# Calculated band gap and electron affinity for films with (11-20) faces that contain phosphorus

The following table gives calculated band gap and electron affinity for 11 films with (11-20) faces that contain phosphorus. The calculations used PBE and were carried out with GPAW. Before the present calculations, each structure was relaxed with PBEsol.

| crystal | crystal structure | film | band gap (eV) | electron affinity (eV) |
|---|---|---|---|---|
| Mg3P2(11-20) | P-3m1 | 8.3 Å | 0.95 | 3.394 |
| In2TlP3(11-20) | P3m1 | 6.3 Å | 0.67 | 4.384 |
| ScInPN(11-20) | R3m | 7.5 Å | 1.31 | 3.624 |
| Cd2Si2SbP3(11-20) | – | 8 Å, Sb at the surface | 0.42 | 4.360 |
| Ga3AsP2(11-20) | P3m1 | 3.9 Å | 1.77 | 3.684 |
| GaTlAsP(11-20) | P3m1 | 6.1 Å | 0.49 | 4.655 |
| GaP(11-20) | wurtzite | 3.8 Å | 2.02 | 3.659 |
| GaInP2(11-20) | R3m | 4.0 Å | 1.86 | 3.657 |
| Al2GaP3(11-20) | P3m1 | 5.8 Å | 0.44 | 5.140 |
| AlGaInP3(11-20) | P3m1 | 4.0 Å | 2.03 | 3.545 |
| Ga2In2Sb3P(11-20) | – | 9 Å, P at the surface | 1.10 | 3.865 |

Al2GaP3(11-20) shows the largest electron affinity in the set, 5.140 eV, while Mg3P2(11-20) shows the smallest, 3.394 eV. Crystals with a larger electron affinity tend to have a smaller band gap, although the relation is not strict. GaP(11-20) and Mg3P2(11-20) run against the tendency: with an electron affinity of 3.659 eV against 3.394 eV, GaP(11-20) has the larger electron affinity, whereas its band gap, 2.02 eV against 0.95 eV, is larger. Another exception is found for GaTlAsP(11-20) and Cd2Si2SbP3(11-20). Of the two, GaTlAsP(11-20) has the larger electron affinity, at 4.655 eV against 4.360 eV, while its band gap (0.49 eV) is larger than that of Cd2Si2SbP3(11-20) (0.42 eV). ScInPN(11-20) and GaP(11-20) differ little in the electron affinity, at 3.624 eV and 3.659 eV, but their band gap, 1.31 eV and 2.02 eV, is distinctly different.